# Values of ionisation energy and electron affinity for a set of films that contain tin

This table lists the ionisation energy and electron affinity of 9 films that contain tin. All values were calculated with LDA in GPAW 26.7.0. All structures had already been relaxed with PBEsol. The calculations here used those structures.

| crystal | crystal structure | film | ionisation energy (eV) | electron affinity (eV) |
|---|---|---|---|---|
| SnO2(110) | rutile | 16.8 Å | 7.58 | 7.0 |
| TiSnS4(110) | Imma | 10.0 Å | 6.38 | 5.6 |
| HfSnS3(010) | Pnma | 3.7 Å | 6.37 | 4.5 |
| Mg2Zn3SnO6(10-10) | – | 10 Å, Sn at the surface | 5.59 | 4.4 |
| SnSe(110) | rock salt | 12.6 Å | 4.68 | 4.4 |
| GeSn(11-20) | P3m1 | 8.6 Å, H-capped | 4.47 | 4.0 |
| Sn2TeS(010) | Cm | 8.5 Å | 4.65 | 4.0 |
| Si3GeSn2(100) | Imm2 | 6.2 Å, H-capped | 4.74 | 3.8 |
| Ge3Sn(11-20) | P3m1 | 8.3 Å, H-capped | 4.63 | 3.5 |

The electron affinity and the ionisation energy tend to rise together in this table. A crystal with a larger electron affinity will most often have a higher ionisation energy. A few may break the pattern. Not every pair follows the trend. For GeSn(11-20) the electron affinity is 4.0 eV and the ionisation energy is 4.47 eV. For Si3GeSn2(100) they are 3.8 eV and 4.74 eV. So GeSn(11-20) has the larger electron affinity, but its ionisation energy is lower. The mean electron affinity is 3.8 eV for the 3 crystals that contain germanium. It is 5.0 eV for the others in the table.